Ran 10 crystals that contain magnesium in VASP with PBEsol. The table lists the resulting band gap and volume per atom. The mean atomic mass column comes from the formula, not from the calculations. These calculations do not show whether all of these crystals can be made. Some exist only on paper.

```
crystal            structure  mean atomic mass (u)  band gap (eV)  volume per atom (Å³)
Mg2ZrTiO6               Pmm2                 28.37           2.58                13.170
Ca2MgNi3H9             P-3m1                 19.31           0.00                 8.030
MgSnO2                   R3m                 43.75           0.00                14.869
MgGaB2C2                Pmm2                 23.28           0.00                10.627
Li2Mg2BiAs             P-4m2                 57.73           0.48                22.359
MgNiH3      cubic perovskite                 17.20           0.00                 7.259
Mg2AsBr                P-6m2                 50.86           0.53                25.639
Y2MgNiAg                Cmmm                 73.74           0.00                21.482
SrMgHf2O6              I-42m                 56.49           3.67                12.511
CaMgSnPBr3              Pmmm                 64.83           0.00                26.966
```

Where the mean atomic mass is higher, the volume per atom is mostly larger as well. Y2MgNiAg is an exception with respect to Mg2AsBr. Its mean atomic mass is higher (73.74 u against 50.86 u), but its volume per atom is smaller (21.482 Å³ against 25.639 Å³). SrMgHf2O6 and MgSnO2 are another exception. SrMgHf2O6 has the higher mean atomic mass (56.49 u against 43.75 u), but its volume per atom is smaller (12.511 Å³ against 14.869 Å³). For volume per atom, CaMgSnPBr3 is at the top with 26.966 Å³ and MgNiH3 at the bottom with 7.259 Å³.